Using rev-vdW-DF2 as implemented in Quantum ESPRESSO, the band gaps were calculated for 7 crystals that contain tellurium. The results are shown below. The structures were not relaxed with the same method: that step was done earlier with PBEsol. The mean atomic mass is taken from the formula, not computed in the calculations.

```
crystal    structure  mean atomic mass (u)  band gap (eV)
Mg3Te2Se        Imm2                 67.85            2.1
Mg3Ag2Te4      P-43m                 88.78            0.9
ZnTe        wurtzite                 96.49            1.2
Cd3Te2Se        Imm2                111.90            0.4
BaTeSe          Fmmm                114.63            0.4
TaTe4         P4/mcc                138.27            0.0
Hg3Te2Se        Imm2                155.99            0.0
```

On the whole, the mean atomic mass decreases as the band gap increases. Not every pair follows this. Although ZnTe has a larger band gap than Mg3Ag2Te4 (1.2 eV against 0.9 eV), its mean atomic mass is higher (96.49 u against 88.78 u).